## Volume per atom and lattice parameter b: crystals of space group Pm

This table holds calculated volume per atom and lattice parameter b for 7 crystals of space group Pm. The method is MS2, and the program is VASP.

```
crystal      volume per atom (Å³)   b (Å)
Bi4Se4I3Br                 33.240  4.1671
Cs2Y2S3O                   26.806  3.9251
MgCdHg2SeS3                25.758  4.1851
Rb2Y2S3O                   25.238  3.9037
K2Y2S3O                    23.949  3.8806
SiSn5N8                    15.143  3.3320
Ta4CoNi3Si4                13.053  3.6461
```

Crystals with a larger lattice parameter b mostly have a larger volume per atom too. Bi4Se4I3Br and MgCdHg2SeS3 are one counterexample. The lattice parameter b of MgCdHg2SeS3 (4.1851 Å) is larger than that of Bi4Se4I3Br (4.1671 Å), but the volume per atom of MgCdHg2SeS3 (25.758 Å³) is smaller than that of Bi4Se4I3Br (33.240 Å³).